Calculated volume per atom and density, crystals of space group P4/mmm

Runs in UPET with PET-OMAD-S gave the volume per atom and density of the 14 crystals of space group P4/mmm listed in the table. The mean atomic mass in the table was not calculated in these runs. It follows from the formula.

```
crystal    mean atomic mass (u)  volume per atom (Å³)  density (g/cm³)
BaSrAl8                      44                 22.34            3.277
Sr2HfTiO6                    50                 12.75            6.478
TiZn2Ir                      93                 14.07           10.941
Li2HCl                       13                 13.46            1.552
Al2NiPt                      77                 13.14            9.726
GaTlBi2                     173                 27.64           10.395
RbAgCl2                      66                 27.19            4.035
HfTaB2                       95                 12.73           12.426
CsKI2                       106                 50.31            3.514
MgRu                         63                 14.99            6.943
CuMo                         80                 13.36            9.910
Zn2AlNi3                     56                 11.59            7.971
TaAl3                        65                 16.33            6.660
IrRuSi2                      87                 12.71           11.411
```

- The density was highest for HfTaB2 (12.426 g/cm³) and lowest for Li2HCl (1.552 g/cm³).
- The table showed a tendency for the density to be higher in crystals whose mean atomic mass was higher.
- Against this tendency, the density of CsKI2 (3.514 g/cm³) was lower than that of Al2NiPt (9.726 g/cm³), even though CsKI2 had the higher mean atomic mass (106 u against 77 u).
- Why CsKI2 was less dense than Al2NiPt despite heavier atoms: each atom took up more room (50.31 Å³ against 13.14 Å³). With density equal to mean atomic mass over volume per atom, this was the full explanation.
- RbAgCl2 and Zn2AlNi3 also went against the trend. RbAgCl2 had the higher mean atomic mass of the two (66 u against 56 u), but its density was lower, at 4.035 g/cm³ against 7.971 g/cm³ for Zn2AlNi3.
- RbAgCl2 had heavier atoms than Zn2AlNi3 and was still less dense. This followed entirely from the larger volume per atom, 27.19 Å³ compared with 11.59 Å³, since density is mean atomic mass over volume per atom.